Calculated mean nearest-neighbour distance and formation energy across crystals that contain niobium

Using r2SCAN in VASP, we calculated the mean nearest-neighbour distance and formation energy of 12 crystals that contain niobium, and the results are listed below.

| crystal | structure | mean nearest-neighbour distance (Å) | formation energy (eV/atom) |
|---|---|---|---|
| TiTaNbMo3 | Cmm2 | 2.723 | -0.0782 |
| NbReW | Cmmm | 2.719 | -0.0985 |
| NbPdGe | P4/nmm | 2.604 | -0.2799 |
| TiNbW2Si4 | Pmm2 | 2.592 | -0.1911 |
| TaNb2P3 | Immm | 2.489 | -0.6367 |
| Sr2LaNbO6 | P4/mmm | 2.257 | -2.9785 |
| Ta2NbCN2 | P-6m2 | 2.239 | -0.9959 |
| Sr3HfNb2O9 | Cmmm | 2.190 | -3.3219 |
| NbMo3C2N2 | Pm | 2.187 | -0.4330 |
| TiTaNb2N4 | P4mm | 2.176 | -1.3443 |
| Mg2NbAlO6 | Fm-3m | 2.015 | -2.6786 |
| NbNF | Pmn2_1 | 1.982 | -1.8990 |

For formation energy, the extremes are TiTaNbMo3 (-0.0782 eV/atom), with the highest value, and Sr3HfNb2O9 (-3.3219 eV/atom), with the lowest value. In most cases, the crystals with a higher formation energy also show a larger mean nearest-neighbour distance.

Counterexample: NbMo3C2N2, formation energy -0.4330 eV/atom, mean nearest-neighbour distance 2.187 Å, against Sr2LaNbO6, formation energy -2.9785 eV/atom, mean nearest-neighbour distance 2.257 Å. The formation energy is higher for NbMo3C2N2, the mean nearest-neighbour distance smaller. Of the crystals listed, 3 contain oxygen. Their mean formation energy is -2.9930 eV/atom, while the others have a mean of -0.6618 eV/atom.